Below are the surface energy and mean nearest-neighbour distance for 15 films with (11-20) faces. I obtained every value from PET-OMat-S calculations run in UPET.

| crystal | crystal structure | film | surface energy (J/m²) | mean nearest-neighbour distance (Å) |
|---|---|---|---|---|
| Al2Ga2SbAs3(11-20) | R3m | 10.4 Å | 0.55 | 2.496 |
| Cs4PBr(11-20) | R-3m | 15.6 Å | 0.09 | 3.488 |
| Si2Pb(11-20) | P3m1 | 4.2 Å | 0.59 | 2.508 |
| AlGa2B2P5(11-20) | R3m | 3.6 Å | 0.42 | 2.082 |
| ZrTiN2(11-20) | R-3m | 6.2 Å | 2.40 | 2.036 |
| CdTe(11-20) | wurtzite | 6.9 Å | 0.17 | 2.812 |
| TiWCN(11-20) | P3m1 | 5.8 Å | 2.88 | 2.047 |
| Ni(11-20) | hcp | 5.0 Å | 2.41 | 2.385 |
| Cd2TeSe(11-20) | P3m1 | 6.8 Å | 0.19 | 2.686 |
| Al2AsP(11-20) | R3m | 5.9 Å | 0.82 | 2.379 |
| Al3In2Sb5(11-20) | R3m | 4.5 Å | 0.37 | 2.688 |
| NiPdGe(11-20) | P3m1 | 4.1 Å | 1.11 | 2.450 |
| ZnSe(11-20) | wurtzite | 7.9 Å | 0.26 | 2.425 |
| Ga2In3As4P(11-20) | R3m | 8.4 Å | 0.47 | 2.524 |
| CoNi(11-20) | WC type | 6.1 Å | 2.51 | 2.389 |

I find the highest surface energy for TiWCN(11-20), at 2.88 J/m², and the lowest surface energy for Cs4PBr(11-20), at 0.09 J/m². On the whole, a smaller mean nearest-neighbour distance is mostly found in the crystals whose surface energy is higher. The trend does not hold for NiPdGe(11-20) and AlGa2B2P5(11-20). Although the surface energy of NiPdGe(11-20) is higher (1.11 J/m² compared with 0.42 J/m²), its mean nearest-neighbour distance of 2.450 Å is larger than the 2.082 Å of AlGa2B2P5(11-20). I split the table: the mean surface energy is 2.01 J/m² for the 3 crystals that contain nickel and 0.77 J/m² for the remaining ones.